Using the unnamed code with PBEsol, I calculated the minimum optical phonon frequency and bulk modulus of 20 crystals that contain copper, as listed below.

| crystal | structure | min. optical phonon at Γ (cm⁻¹) | bulk modulus (GPa) |
|---|---|---|---|
| AlCuRu | I4mm | 189 | 189 |
| TiAlCu | I4mm | 187 | 134 |
| HfCu2Si2 | I4/mmm | 137 | 162 |
| TaAl2Cu | P4/mmm | 129 | 154 |
| Cu3Au | Cu3Au type | 125 | 171 |
| GaCu7 | Fm-3m | 109 | 160 |
| CuRu3 | P-6m2 | 105 | 278 |
| Al2CuAg | Pmm2 | 93 | 114 |
| Ta2CuRu | Cmmm | 89 | 236 |
| CuSi2P3 | Imm2 | 88 | 105 |
| ThCu2H2 | P6/mmm | 83 | 128 |
| BaCuSn3 | I4mm | 67 | 56 |
| AlGaCu2Te2Se2 | C2 | 57 | 63 |
| InCuSe2 | P-4m2 | 50 | 64 |
| CuGeAsTe | R3m | 45 | 64 |
| MgCu2GeTe4 | I-42m | 42 | 52 |
| CuAu7 | Fm-3m | 40 | 172 |
| CuAgSn | R-3m | 39 | 90 |
| CdCu2SiTe4 | Aem2 | 32 | 53 |
| GaCuHg2Te4 | I-4 | 28 | 48 |

There was a general tendency for a higher minimum optical phonon frequency to go with a higher bulk modulus. One exception was TiAlCu: its minimum optical phonon frequency was higher than that of Ta2CuRu (187 cm⁻¹ against 89 cm⁻¹), yet its bulk modulus was lower (134 GPa against 236 GPa). Averaged over the 5 crystals that contain tellurium, the minimum optical phonon frequency was 41 cm⁻¹. For the others the mean was 102 cm⁻¹. AlCuRu had the highest minimum optical phonon frequency in the table (189 cm⁻¹), and GaCuHg2Te4 had the lowest minimum optical phonon frequency (28 cm⁻¹).